Electron mean free path at 300 K and Young's modulus of crystals that contain aluminium

The values below are calculated with PBEsol in the unnamed code and cover the electron mean free path at 300 K and Young's modulus of 10 crystals that contain aluminium.

```
crystal   structure  electron mean free path at 300 K (nm)  Young's modulus (GPa)
NbAlMo2      P4/mmm                                   2.39                 208.18
TiTaAl2        Pmmm                                   6.36                 183.39
ZrAlCu2     Heusler                                   6.83                 139.23
TaAlCoCu       P4mm                                   6.84                 225.49
Hf2AlSi2       Immm                                   7.47                 217.61
AlRu      NiAs type                                   9.74                 276.24
LiAl          Fd-3m                                  12.31                  85.04
AlAg          P-3m1                                  17.74                  72.90
Al2NiCu     Heusler                                  20.82                 174.71
Al3Cu2Ru     P4/mmm                                  22.62                 216.95
```

We find no clear connection between the Young's modulus and the electron mean free path at 300 K of these crystals. Close agreement in Young's modulus, 217.61 GPa for Hf2AlSi2 and 216.95 GPa for Al3Cu2Ru, comes with a clear difference in electron mean free path at 300 K, 7.47 nm and 22.62 nm. Of all crystals listed, AlRu shows the highest Young's modulus, at 276.24 GPa, while AlAg shows the lowest, at 72.90 GPa.